Listed: 17 crystals of space group I-4m2, with their minimum direct gap, density and mean nearest-neighbour distance from PBE calculations in GPAW.

```
crystal    minimum direct gap (eV)  density (g/cm³)  mean nearest-neighbour distance (Å)
RbAlH4                         4.3             1.79                                1.857
KAlF4                          6.4             2.36                                1.900
NaLiPdH4                       2.3             2.87                                1.860
VAlO4                          0.8             3.73                                1.888
Si2Sn                          0.3             3.85                                2.512
Al2GaN3                        2.9             4.10                                1.923
LaAlSe3                        0.4             4.43                                2.662
ZnCd2S3                        1.2             4.48                                2.468
Al2GaSb3                       0.6             4.50                                2.692
AlGa2As3                       0.6             4.54                                2.490
RbGa3                          0.3             4.66                                2.851
MgCd2Se3                       1.1             4.69                                2.638
Al3BiSb2                       0.7             4.75                                2.714
AlGa2Sb3                       0.2             4.90                                2.690
Sc2GeTe4                       0.2             5.46                                2.911
NbSi2BiO8                      1.0             5.65                                1.756
HfGe2SnO8                      2.1             6.58                                1.837
```

Sc2GeTe4 has the largest mean nearest-neighbour distance in the table, 2.911 Å, and NbSi2BiO8 the smallest, 1.756 Å. In most cases, the crystal with the larger mean nearest-neighbour distance has the smaller minimum direct gap. An exception: the mean nearest-neighbour distance of KAlF4 is larger than that of NbSi2BiO8 (1.900 Å against 1.756 Å), but its minimum direct gap is larger (6.4 eV against 1.0 eV). Al3BiSb2 and Si2Sn also depart from the tendency: the mean nearest-neighbour distance of Al3BiSb2, 2.714 Å, is larger than that of Si2Sn, 2.512 Å, but the minimum direct gap of Al3BiSb2, 0.7 eV, is larger than that of Si2Sn, 0.3 eV.